We report the Fermi velocity and lattice parameter c of 12 crystals of the NiAs type, calculated at the r2SCAN+SOC level with the unnamed code.

```
crystal  mean Fermi velocity (×10⁵ m/s)   c (Å)
NbPt                              3.602  5.3411
CoTe                              3.621  5.3363
NbRh                              4.413  5.3917
NiBi                              5.328  5.2475
CuSn                             11.698  5.0034
MoN                               3.473  5.5259
NbS                               5.336  6.6316
AuPb                             10.430  5.6122
AuSi                              8.529  5.4399
ThSi                              3.689  7.3865
AuSn                             11.334  5.5667
NbN                               4.532  5.5815
```

ThSi shows the largest lattice parameter c of the set (7.3865 Å). At the other end lies CuSn, with 5.0034 Å. Comparison of the Fermi velocity with the lattice parameter c reveals no consistent trend across these crystals. NiBi and NbS have nearly the same Fermi velocity (5.328 ×10⁵ m/s and 5.336 ×10⁵ m/s) but clearly different values of the lattice parameter c (5.2475 Å and 6.6316 Å).